This table holds the mean nearest-neighbour distance, elastic constant C12 and elastic constant C11 for 11 crystals of two elements. None of it is measured: the numbers were computed with MACE-MPA-0, using MACE.

\begin{tabular}{lrrr}
\hline
crystal & mean nearest-neighbour distance (Å) & C12 (GPa) & C11 (GPa) \\
\hline
SrCa3 (Cu3Au type) & 4.005 & 14.5 & 18.32 \\
Au8Pt (I4/mmm) & 2.908 & 117.6 & 186.92 \\
TiAg3 (P4/mmm) & 2.907 & 54.5 & 127.97 \\
Li3Cd (Fm-3m) & 2.894 & 16.2 & 23.65 \\
GeSn9 (R3m) & 2.794 & 30.1 & 52.39 \\
NbRe2 (CdI2 type) & 2.725 & 209.5 & 321.19 \\
AlSb (Pa-3) & 2.680 & 34.1 & 79.76 \\
NiRu5 (P-6m2) & 2.618 & 187.8 & 587.99 \\
Fe5Pd (P-3m1) & 2.562 & 101.1 & 212.19 \\
Y2O3 (P-3m1) & 2.290 & 138.4 & 247.56 \\
MoO2 (P4\_2/mnm) & 2.016 & 198.6 & 253.38 \\
\hline
\end{tabular}

On the whole, the mean nearest-neighbour distance goes down as the elastic constant C11 goes up. Expect some exceptions. For Au8Pt and GeSn9 the rule breaks down. The elastic constant C11 is 186.92 GPa for Au8Pt and 52.39 GPa for GeSn9, while the mean nearest-neighbour distance is 2.908 Å for Au8Pt and 2.794 Å for GeSn9, so the mean nearest-neighbour distance of Au8Pt is larger. The mean nearest-neighbour distance ranges from 2.016 Å for MoO2 up to 4.005 Å for SrCa3.